What follows is a table of 6 crystals of two elements together with their mean nearest-neighbour distance and density of states near the Fermi level, each value calculated with HSEsol+SOC in the unnamed plane-wave code.

```
crystal	structure	mean nearest-neighbour distance (Å)	DOS within 0.2 eV of the Fermi level (states/eV per atom)
WP2	Cmc2_1	2.249	0.14
CoGe2	rutile	2.252	0.28
W5Mo3	P4/mmm	2.713	0.35
GaSb	rock salt	2.841	0.42
GaAs	rock salt	2.638	0.44
AsTe2	CdI2 type	2.888	0.56
```

As a broad tendency, the crystals with a larger mean nearest-neighbour distance are also the ones with a higher density of states near the Fermi level, though not in every case. Not every pair fits the tendency. The mean nearest-neighbour distance of W5Mo3 (2.713 Å) is larger than that of GaAs (2.638 Å), but the density of states near the Fermi level of W5Mo3, 0.35 states/eV per atom, is lower than the 0.44 states/eV per atom found for GaAs.